Listed here are 10 point defects in crystals that contain selenium with their change in volume per atom and substitution energy. The values were calculated with PET-OMat-S+D3(BJ), using UPET.

| crystal | crystal structure | defect | change in volume (%) | substitution energy (eV) |
|---|---|---|---|---|
| Ga4Se3S | P3m1 | P-doped, cell of 32 atoms | −1.250 | 1.353 |
| In4Te2SeS | P3m1 | P-doped, cell of 32 atoms | −0.289 | 1.428 |
| ZrSnSeS3 | P3m1 | Br-doped, cell of 24 atoms | 0.081 | −0.661 |
| MoSeS | P-3m1 | Re-doped, −3% biaxial strain in the (0001) plane, cell of 24 atoms | 0.173 | 1.116 |
| Sn2SeS3 | P3m1 | Sb-doped, cell of 24 atoms | 0.211 | 0.998 |
| W4SeS7 | P3m1 | Cl-doped, cell of 36 atoms | 0.228 | 0.809 |
| CdSe | zinc blende | In-doped, cell of 32 atoms | 0.502 | 0.280 |
| ZrSe2 | CdI2 type | Lu-doped, cell of 27 atoms | 1.003 | −0.186 |
| Mo4TeSeS6 | Pm | Bi-doped, cell of 24 atoms | 2.313 | 1.920 |
| WMoSe3S | P3m1 | In-doped, cell of 24 atoms | 3.193 | 4.027 |

Within this set, knowing the change in volume per atom of a crystal says little about its substitution energy. Defect energies are given for neutral defects, with atoms exchanged with the pure elements.